Each of the 13 point defects in crystals that contain gallium in this table has its change in volume per atom, distance to the site's neighbours and maximum gap near the Fermi level given, calculated with r2SCAN in GPAW.

```
crystal      crystal structure                      defect  change in volume (%)  mean distance to neighbours (Å)  max. gap near the Fermi level (eV)
Ga6SbAs5                    R3                      10% Si                  -0.3                           2.4083                                0.38
Ga2HgS4                    I-4  Cd-doped, cell of 35 atoms                  -0.1                           2.5413                                2.19
Al3Ga4As7                   Cm  Si-doped, cell of 28 atoms                   0.1                           2.4177                                1.27
Al2Ga3As5                  R3m  Si-doped, cell of 30 atoms                   0.2                           2.4123                                0.92
Al3Ga2As5                  R3m  Ge-doped, cell of 30 atoms                   0.8                           2.5168                                0.91
GaAs               zinc blende                     3.7% Ge                   0.8                           2.4914                                0.61
AlGaInAs3                   Cm  Ge-doped, cell of 24 atoms                   1.2                           2.5388                                0.22
Al3Ga3As4P2               P3m1  In-doped, cell of 36 atoms                   1.2                           2.5690                                1.37
AlGa3Sb4                  Pmm2  Te-doped, cell of 32 atoms                   1.3                           2.7618                                0.62
Ga2CdS4                 spinel                    12.5% Sb                   1.3                           2.5953                                0.74
Ga2Te5                    I4/m  Sn-doped, cell of 28 atoms                   1.3                           2.9016                                0.63
AlGa2InAs4                  Pm  Pb-doped, cell of 32 atoms                   2.9                           2.7495                                0.40
AlGa5As5P                 P3m1                      20% Te                   6.0                           2.7060                                0.53
```

Crystals with a larger distance to the site's neighbours mostly have a larger change in volume per atom too. Cd-doped Ga2HgS4 and GaAs with 3.7% Ge go against this. Cd-doped Ga2HgS4 has the larger distance to the site's neighbours, 2.5413 Å to 2.4914 Å, while its change in volume per atom of -0.1 % is smaller than the 0.8 % of GaAs with 3.7% Ge. The distance to the site's neighbours ranges from 2.4083 Å for Ga6SbAs5 with 10% Si up to 2.9016 Å for Sn-doped Ga2Te5. Mean distance to the site's neighbours: 2.5344 Å for the 9 crystals that contain arsenic, 2.7000 Å for all others.